# Computed substitution energy and density of states near the Fermi level across point defects in crystals that contain lanthanum

This table contains 10 point defects in crystals that contain lanthanum and their substitution energy and density of states near the Fermi level, each calculated with PBEsol in Quantum ESPRESSO.

```
crystal   crystal structure                                                             defect  substitution energy (eV)  DOS within 0.4 eV of the Fermi level (states/eV per atom)
LiLaSb2              P4/nmm                                         Ba-doped, cell of 32 atoms                      1.18                                                       0.30
LaTi2O6               I-42m                                         Sr-doped, cell of 36 atoms                      3.14                                                       0.50
LaHg                 P4/mmm  Al-doped, +3% biaxial strain in the (001) plane, cell of 32 atoms                      0.51                                                       1.11
LaAl2Ge2              P-3m1                                         Cd-doped, cell of 30 atoms                      0.16                                                       0.35
KLaTa2O6             P4/mmm                                          P-doped, cell of 30 atoms                      5.60                                                       0.29
LaC2                 I4/mmm                                          N-doped, cell of 24 atoms                     -1.74                                                       0.33
La3Al11                Immm                                         Sc-doped, cell of 28 atoms                      0.85                                                       0.37
LaPd2Sb2             P4/nmm                                         Hf-doped, cell of 30 atoms                      3.32                                                       0.41
LaIrSi3                I4mm                                         Ge-doped, cell of 25 atoms                      0.20                                                       0.31
LaRuSi               P4/nmm                                         Cu-doped, cell of 24 atoms                      0.94                                                       0.64
```

P-doped KLaTa2O6 shows the highest substitution energy, 5.60 eV, while N-doped LaC2 shows the lowest substitution energy, -1.74 eV. No consistent relation between the density of states near the Fermi level and the substitution energy is apparent here.

Defect energies are for neutral defects, with atoms exchanged with the pure elements.